# Band gaps of crystals that contain germanium

The table lists band gaps for 11 crystals that contain germanium, calculated with LDA in FLEUR. The calculations use structures relaxed previously with HSE06. The mean atomic mass is not a calculated result but follows from the formula.

| crystal | structure | band gap (eV) | mean atomic mass (u) |
|---|---|---|---|
| TiGeO4 | I-4m2 | 2.45 | 31 |
| Sc2Ge2O7 | C2/m | 4.35 | 32 |
| ZnGeO3 | R3c | 1.81 | 37 |
| Zn2GeSnO6 | R3 | 1.91 | 42 |
| ZnGeP2 | I-42d | 1.11 | 50 |
| SiGe | P-3m1 | 0.36 | 50 |
| TiNiGe | half-Heusler | 0.67 | 60 |
| CdGeP2 | I-42d | 0.62 | 62 |
| Mg2Ge2SbAs2P | C2 | 0.58 | 62 |
| Nb2Co2SiGe | P-4m2 | 0.89 | 67 |
| TiPtGe | half-Heusler | 0.86 | 105 |

Sorting by mean atomic mass roughly reverses the order by band gap, with smaller band gaps mostly among crystals of higher mean atomic mass. Not every pair fits. Although the mean atomic mass of Nb2Co2SiGe is higher than that of SiGe (67 u, 50 u), its band gap, 0.89 eV, is larger than the 0.36 eV of SiGe.